## Computed mean nearest-neighbour distance and density for crystals of space group Cm

We computed the mean nearest-neighbour distance and density of 15 crystals of space group Cm at the PET-OMat-S level in UPET, and the table gathers the values. The mean atomic mass listed alongside is simply derived from each formula.

```
crystal        mean nearest-neighbour distance (Å)  mean atomic mass (u)  density (g/cm³)
MgZn5S6                                       2.36                    45             3.64
Ga2AsP                                        2.42                    61             4.57
Al4In2P5N                                     2.27                    42             3.40
Zn4Be2Te3Se3                                  2.43                    75             5.12
WMoSi3Ge                                      2.62                    73             8.61
TaNb3P4                                       2.54                    73             7.53
ScInC3N6                                      1.40                    25             3.51
Al2AsP                                        2.41                    40             2.99
ScAlInBP4                                     2.23                    40             3.55
Zn4Be2TeSe3S2                                 2.31                    59             4.62
Ta3NbO10                                      1.95                    57             6.64
MgZnSi2O6                                     1.71                    24             3.77
Ga4SbAs3                                      2.51                    78             5.13
B2AsP                                         2.00                    32             4.12
Al4Co3                                        2.42                    41             5.18
```

The mean nearest-neighbour distance is largest for WMoSi3Ge (2.62 Å) and smallest for ScInC3N6 (1.40 Å). As a rule, though not a strict one, the mean atomic mass increases along with the mean nearest-neighbour distance.

One exception is given by Al2AsP and Ta3NbO10: the mean nearest-neighbour distance is larger for Al2AsP (2.41 Å) than for Ta3NbO10 (1.95 Å), while the mean atomic mass is lower for Al2AsP (40 u) than for Ta3NbO10 (57 u). A second exception is Al4Co3, which has a larger mean nearest-neighbour distance than Zn4Be2TeSe3S2 (2.42 Å against 2.31 Å), yet its mean atomic mass is lower than that of Zn4Be2TeSe3S2 (41 u against 59 u). In the series B2AsP 2.00 Å, Al2AsP 2.41 Å, Ga2AsP 2.42 Å, where only one element changes down its group, the mean nearest-neighbour distance increases step by step. For Zn4Be2Te3Se3 and Al2AsP the mean nearest-neighbour distance is nearly the same, 2.43 Å and 2.41 Å, whereas the mean atomic mass differs clearly: 75 u for Zn4Be2Te3Se3 and 40 u for Al2AsP.